**Crystals that contain iodine: density, band gap, volume per atom and elastic constant C33**

The table lists density, band gap, volume per atom and elastic constant C33 for 6 crystals that contain iodine. All values were calculated with r2SCAN in the unnamed plane-wave code.

```
crystal            density (g/cm³)  band gap (eV)  volume per atom (Å³)  C33 (GPa)
LaSc2S4I (P4/mmm)            3.264           0.98                 30.78      75.06
Ag3IBr2 (P-3m1)              6.574           1.22                 25.70      52.57
Tl2ICl (P4/mmm)              6.020           2.11                 39.38      41.58
LiCuIBr (P3m1)               4.306           2.21                 26.73      40.26
In2ICl (P4/mmm)              4.244           1.04                 38.35      38.26
MgZr2IN3 (P4/mmm)            5.747           0.00                 15.51     141.99
```

There is a tendency here. A larger band gap mostly means a lower elastic constant C33. Compare Tl2ICl with In2ICl. Tl2ICl has the larger band gap: 2.11 eV against 1.04 eV. Its elastic constant C33 is higher, though: 41.58 GPa against 38.26 GPa. The elastic constant C33 ranges from 38.26 GPa for In2ICl to 141.99 GPa for MgZr2IN3.